Here are 13 crystals of three elements, each with its Debye temperature, volume per atom, shear modulus and longitudinal speed of sound as calculated by PBEsol. The calculations were run in VASP.

| crystal | structure | elastic Debye temperature (K) | volume per atom (Å³) | shear modulus (GPa) | longitudinal speed of sound (km/s) |
|---|---|---|---|---|---|
| Li9PN2 | R-3m | 587.55 | 13.479 | 22.2 | 7.6 |
| SrZrO3 | P4/mbm | 573.91 | 13.787 | 94.8 | 7.2 |
| In2MoO6 | P-31m | 548.63 | 11.823 | 93.0 | 7.0 |
| TiTaB2 | P4/mmm | 568.74 | 11.604 | 136.0 | 6.7 |
| LaAl3Pd2 | P6/mmm | 374.12 | 18.208 | 57.8 | 5.4 |
| Cr2Pd5Pt | I4/mmm | 377.34 | 14.111 | 91.8 | 5.2 |
| Al3In2As5 | R3m | 307.00 | 24.937 | 33.4 | 4.9 |
| Cu6AuPt | Fm-3m | 336.72 | 12.556 | 70.2 | 4.7 |
| ScAgSn | half-Heusler | 286.13 | 22.100 | 39.6 | 4.5 |
| Ba2MgS3 | P-3m1 | 260.82 | 26.387 | 22.5 | 4.5 |
| Lu3InN | Pm-3m | 324.84 | 19.683 | 78.4 | 4.4 |
| HfWSi | P3m1 | 223.90 | 17.379 | 36.9 | 4.2 |
| In2AuPd2 | P3m1 | 197.34 | 18.892 | 27.4 | 3.8 |

The Debye temperature and the volume per atom are broadly linked in an inverse way, in that crystals with a higher Debye temperature mostly show a smaller volume per atom. The tendency does not hold everywhere. Compared with HfWSi, Al3In2As5 has a higher Debye temperature (307.00 K against 223.90 K) but a larger volume per atom (24.937 Å³ against 17.379 Å³). No crystal here exceeds Ba2MgS3 in volume per atom, which reaches 26.387 Å³, and none falls below TiTaB2, at 11.604 Å³.